Crystals of three elements: elastic constant C44, maximum zone-centre phonon frequency without LO shift and elastic constant C11

Calculations with PET-OMat-S in UPET provided the elastic constant C44, maximum zone-centre phonon frequency without LO shift and elastic constant C11 of the 9 crystals of three elements in the table.

```
crystal,C44 (GPa),"max. phonon at Γ, no LO shift (cm⁻¹)",C11 (GPa)
Zr3CN (R3m),61.34,538.9,327.0
Ni6Si2C (P-62m),132.46,511.2,310.5
ScHfMn4 (F-43m),12.00,310.6,179.0
CdCu3S4 (P3m1),9.89,308.8,90.6
VMoAs2 (P3m1),153.39,303.5,221.1
Fe3Ni2Rh (P3m1),46.91,266.1,313.5
InNi2Cu (I4/mmm),80.01,241.4,205.4
TaNbRh6 (P4/mmm),179.87,213.7,379.7
NiAg2Sn (Heusler),44.67,150.9,79.4
```

Among the listed crystals, the elastic constant C11 is highest for TaNbRh6 (379.7 GPa) and lowest for NiAg2Sn (79.4 GPa). The elastic constant C44 tends to increase with the elastic constant C11: crystals whose elastic constant C11 is higher mostly have a higher elastic constant C44. An exception is Zr3CN: its elastic constant C11 is higher than that of VMoAs2 (327.0 GPa against 221.1 GPa), yet its elastic constant C44 is lower (61.34 GPa against 153.39 GPa). A similar elastic constant C11 does not imply a similar elastic constant C44, as seen for Ni6Si2C (310.5 GPa, 132.46 GPa) and Fe3Ni2Rh (313.5 GPa, 46.91 GPa).